### Data on mean nearest-neighbour distance and density for crystals of space group P-4m2

Using SevenNet at the SevenNet-0 level, we calculated the mean nearest-neighbour distance and density of 11 crystals of space group P-4m2. The table summarizes the results.

```
crystal      mean nearest-neighbour distance (Å)  density (g/cm³)
MgScGaC2                                    2.29            3.638
Ca2FeMoSi2                                  2.62            3.872
Na2MnZnAs2                                  2.76            4.195
CdZnS2                                      2.43            4.348
ZnCdTe2                                     2.74            5.482
Ba3Sr3Pb2O2                                 2.89            5.896
Th2AsPTe2                                   3.08            8.452
TiCo3Rh3W                                   2.61           11.266
NbPt2Mo5                                    2.57           12.347
Re2WMo5                                     2.58           13.552
CrPt2W5                                     2.56           18.102
```

Knowing the density of a crystal in this table says little about its mean nearest-neighbour distance. With 3.08 Å, Th2AsPTe2 shows the largest mean nearest-neighbour distance. MgScGaC2 shows the smallest, with 2.29 Å.